The table below lists the band gap and maximum atomic spin moment of 10 crystals of three elements, calculated with HSE03 in the unnamed code. Before these calculations, each structure was relaxed with r2SCAN.

| crystal | structure | band gap (eV) | max. spin moment of an atom (μB) |
|---|---|---|---|
| Al2CoO4 | spinel | 4.51 | 2.504 |
| TiNiO3 | R-3 | 3.66 | 1.699 |
| Ga2CoO4 | spinel | 3.06 | 2.523 |
| FeHO2 | Pmn2_1 | 2.38 | 4.050 |
| Fe2CoO4 | spinel | 1.92 | 4.063 |
| MnHO2 | Pmn2_1 | 1.91 | 3.352 |
| ZrCoF6 | Fm-3m | 0.00 | 2.682 |
| LiCo2O4 | spinel | 0.00 | 0.307 |
| HfFePd6 | P4/mmm | 0.00 | 3.898 |
| V2CoO4 | spinel | 0.00 | 2.518 |

No consistent pattern links the band gap to the maximum atomic spin moment among these crystals. Although Al2CoO4 and V2CoO4 are almost equal in maximum atomic spin moment (2.504 μB and 2.518 μB), they differ markedly in band gap (4.51 eV and 0.00 eV).